For 8 crystals with the rutile structure I calculated the lattice parameter c, c-axis Drude plasma energy and density with PBE, using VASP. The results are in the table.

```
crystal  c (Å)  c-axis Drude plasma energy (eV)  density (g/cm³)
Zr2N      3.31                             5.08              6.7
Ti2N      3.04                             4.93              4.9
V2N       2.87                             3.91              6.0
IrS2      3.72                             3.67              7.9
IrSe2     3.94                             3.51              9.1
RuO2      3.12                             3.51              6.9
RhO2      3.11                             3.26              7.0
IrO2      3.19                             3.06             11.3
```

The lowest c-axis Drude plasma energy belonged to IrO2 (3.06 eV) and the highest c-axis Drude plasma energy to Zr2N (5.08 eV). The c-axis Drude plasma energy and the density tended to move in opposite directions: where the c-axis Drude plasma energy was higher, the density was mostly lower. One exception was IrS2: its c-axis Drude plasma energy was higher than that of RuO2 (3.67 eV against 3.51 eV), yet its density was higher (7.9 g/cm³ against 6.9 g/cm³). With only one element replaced by the next one down its group, the c-axis Drude plasma energy showed no steady trend (IrO2 3.06 eV, IrS2 3.67 eV, IrSe2 3.51 eV).